**Electron affinity, band gap, surface energy and mean nearest-neighbour distance in films that contain scandium**

The table holds the electron affinity, band gap, surface energy and mean nearest-neighbour distance of 13 films that contain scandium. All values are my own calculations with PBEsol, run in VASP 6.6.1.

```
crystal            crystal structure    film  electron affinity (eV)  band gap (eV)  surface energy (J/m²)  mean nearest-neighbour distance (Å)
Sc3AlN4(010)                  P2_1/m   4.6 Å                    2.45           1.14                  2.924                               1.9684
Sc2InN3(10-10)                 P-3m1  11.1 Å                    3.42           0.32                  2.914                               2.1218
ScAlInN3(11-20)                 P3m1   6.2 Å                    4.17           0.32                  2.091                               2.0129
ScAl2Ga3N6(10-10)               P31m  14.5 Å                    3.66           2.32                  2.079                               1.8949
Sc2AlIn3N6(010)                 C2/m   9.6 Å                    3.61           0.40                  1.918                               2.1226
ScAlN2(010)                       Cm  10.2 Å                    1.99           2.00                  1.739                               1.9096
ScAl3In2N6(10-10)               P31m   4.9 Å                    4.13           1.04                  1.707                               1.8937
Sc5InN6(100)                    C2/m   6.8 Å                    3.06           0.72                  1.348                               2.2069
ScAl2InN4(110)                  Imma  10.8 Å                    2.89           1.48                  1.090                               2.0800
YScN2(110)                    P4/mmm   4.7 Å                    2.57           0.27                  1.049                               2.1770
Sc2O3(10-11)                    R-3c   6.6 Å                    3.34           4.44                  1.036                               2.0274
ScAlP2(11-20)                   P3m1   8.0 Å                    3.71           1.36                  0.799                               2.3769
ScAgS2(11-20)                    R3m   5.5 Å                    4.09           1.50                  0.643                               2.4183
```

Knowing the surface energy of a crystal in this table tells me little about its electron affinity. The largest electron affinity here belongs to ScAlInN3(11-20), at 4.17 eV. At the other end is ScAlN2(010), with 1.99 eV.